The table below gives the calculated volume per atom and density of 15 crystals that contain oxygen, obtained with PET-OMat-S+D3(BJ) in UPET. Note on the columns: the mean atomic mass is taken from the formula, not calculated.

```
crystal       structure  volume per atom (Å³)  density (g/cm³)  mean atomic mass (u)
Li2O       antifluorite                   7.7            2.145                  9.96
Li3VO4             Pnma                  10.7            2.630                 16.97
ScAlCu2O4          C2/m                  11.3            4.814                 32.88
MgSb2O6        P4_2/mnm                  11.4            5.873                 40.42
MgZrO3           I4/mcm                  12.5            4.355                 32.71
MgZnIn4O8         F-43m                  13.0            6.183                 48.35
Ba2ZrTiO6         Fm-3m                  13.8            6.116                 50.97
ZrSnO4            P-3m1                  13.8            5.476                 45.66
Na2SbNO6            R32                  14.5            3.179                 27.77
Ta2Mo2O11          R-3m                  15.7            5.138                 48.65
LuBi2ClO4        P4/mmm                  16.2            8.890                 86.55
Hf2N2O           I4/mmm                  17.2            7.754                 80.20
LaLuO3            P-6m2                  19.7            6.097                 72.38
La2O3            P6/mmm                  22.7            4.763                 65.16
SrBiIO2            Cmcm                  22.7            6.650                 91.10
```

Crystals with a higher mean atomic mass tend to have a larger volume per atom as well. One exception is MgSb2O6, whose mean atomic mass of 40.42 u is higher than the 27.77 u of Na2SbNO6, whilst its volume per atom, 11.4 Å³, is smaller than 14.5 Å³. Some of these crystals exist only on paper, and calculations of this sort do not show which of them can be made.